### Table of mean nearest-neighbour distance, band gap, entropy at 298 K and heat capacity at 300 K: crystals of three elements

Listed here are the mean nearest-neighbour distance, band gap, entropy at 298 K and heat capacity at 300 K of 17 crystals of three elements, as obtained from PBEsol calculations run in Quantum ESPRESSO 7.5. As a rule, PBEsol yields band gaps below the measured values.

| crystal | structure | mean nearest-neighbour distance (Å) | band gap (eV) | entropy at 298 K (J/(K·mol of atoms)) | isobaric heat capacity at 300 K (J/(K·mol of atoms)) |
|---|---|---|---|---|---|
| BNO4 | I-4 | 1.3951 | 6.5 | 8.32 | 12.63 |
| Si2N2O | Cmc2_1 | 1.6703 | 5.0 | 10.79 | 13.93 |
| HfAlB4 | Pmmm | 1.9740 | 0.0 | 13.75 | 16.39 |
| CaMg3O4 | Pm-3m | 2.2004 | 3.5 | 17.63 | 20.39 |
| GaAl3As4 | P-4m2 | 2.4576 | 1.3 | 29.01 | 22.42 |
| LiAl2Rh | Heusler | 2.5895 | 0.0 | 23.72 | 22.00 |
| Li2AlPt | F-43m | 2.5944 | 0.0 | 24.98 | 21.75 |
| PbClF | P4/nmm | 2.6989 | 3.3 | 39.36 | 25.33 |
| HfInCu2 | Heusler | 2.7297 | 0.0 | 38.77 | 24.76 |
| Mg2AgRh | Heusler | 2.7429 | 0.0 | 32.70 | 23.99 |
| Ag2BrCl | P4/mmm | 2.7748 | 0.4 | 50.19 | 26.18 |
| MgHgTe2 | P-4m2 | 2.7961 | 0.6 | 46.23 | 24.01 |
| Mg2AgAu | P4/mmm | 2.8275 | 0.0 | 38.61 | 24.70 |
| CdAgSb | half-Heusler | 2.8346 | 0.0 | 48.36 | 25.43 |
| Li2AgPb | F-43m | 2.8702 | 0.0 | 36.75 | 24.08 |
| Y4CuIr3 | Im-3m | 2.9361 | 0.0 | 40.67 | 24.82 |
| Ca3TlCd2 | P-3m1 | 3.2688 | 0.0 | 45.93 | 25.30 |

The highest heat capacity at 300 K in the table belongs to Ag2BrCl, at 26.18 J/(K·mol of atoms). The lowest belongs to BNO4, at 12.63 J/(K·mol of atoms). On the whole, a higher entropy at 298 K goes together with a higher heat capacity at 300 K in this table. The tendency does not hold for MgHgTe2 and PbClF. With 46.23 J/(K·mol of atoms) against 39.36 J/(K·mol of atoms), MgHgTe2 has the higher entropy at 298 K, but with 24.01 J/(K·mol of atoms) against 25.33 J/(K·mol of atoms), its heat capacity at 300 K is lower. The mean heat capacity at 300 K is 15.65 J/(K·mol of atoms) for the 3 crystals that contain oxygen and 23.65 J/(K·mol of atoms) for all others.